## Computed density of states near the Fermi level, mean nearest-neighbour distance and density of crystals of four elements

The table holds calculated density of states near the Fermi level, mean nearest-neighbour distance and density. It covers 9 crystals of four elements. The method is r2SCAN+rVV10, and the program is VASP.

| crystal | structure | DOS within 0.2 eV of the Fermi level (states/eV per atom) | mean nearest-neighbour distance (Å) | density (g/cm³) |
|---|---|---|---|---|
| BeAu2SiC2 | P-6m2 | 0.3 | 2.07 | 9.4 |
| ZrSi3Ge2C2 | P3m1 | 0.3 | 2.11 | 4.8 |
| HgSiBiN | P3m1 | 0.1 | 2.12 | 8.2 |
| FeCoPCl | Pmm2 | 0.6 | 2.16 | 4.7 |
| GaBBiAs | R3m | 0.3 | 2.28 | 7.3 |
| AgWP2Se6 | C2 | 0.5 | 2.30 | 5.7 |
| ReWSe2S2 | P3m1 | 0.6 | 2.44 | 8.6 |
| TaMoSeS3 | P3m1 | 0.4 | 2.46 | 6.4 |
| NbReSe2S2 | P3m1 | 0.7 | 2.47 | 6.9 |

A larger mean nearest-neighbour distance tends to go with a higher density of states near the Fermi level. Compare TaMoSeS3 with FeCoPCl. The mean nearest-neighbour distance of TaMoSeS3, 2.46 Å, is larger than the 2.16 Å of FeCoPCl. The density of states near the Fermi level of TaMoSeS3, 0.4 states/eV per atom, is lower than the 0.6 states/eV per atom of FeCoPCl. This goes against the tendency. A further case runs against the tendency. For HgSiBiN, the mean nearest-neighbour distance is 2.12 Å, and for BeAu2SiC2 it is 2.07 Å. The density of states near the Fermi level of HgSiBiN is lower, at 0.1 states/eV per atom compared to 0.3 states/eV per atom for BeAu2SiC2.